Below are 10 crystals that contain silicon with their formation energy and density of states near the Fermi level, as calculated using the unnamed plane-wave code with r2SCAN.

```
crystal               formation energy (eV/atom)  DOS within 0.2 eV of the Fermi level (states/eV per atom)
ZrHfSiN3 (I4mm)                            -1.14                                                        0.1
ZrTiSi (P-62m)                             -0.85                                                        0.6
LaGaNi2Si (I4mm)                           -0.67                                                        0.9
YNbBe2Si2 (P-3m1)                          -0.59                                                        0.2
TiSi (rock salt)                           -0.46                                                        0.2
FeNiSi4 (R-3m)                             -0.28                                                        0.4
ZrSi4Ge4C (Imm2)                            0.11                                                        0.2
Ti2Si3Sn2C3 (R3m)                           0.28                                                        0.4
Si3Sn2C3 (Pm)                               0.72                                                        0.2
NiSiC (half-Heusler)                        0.89                                                        0.3
```

Across these crystals, formation energy shows no clear dependence on density of states near the Fermi level. The highest formation energy in the table belongs to NiSiC (0.89 eV/atom), the lowest to ZrHfSiN3 (-1.14 eV/atom).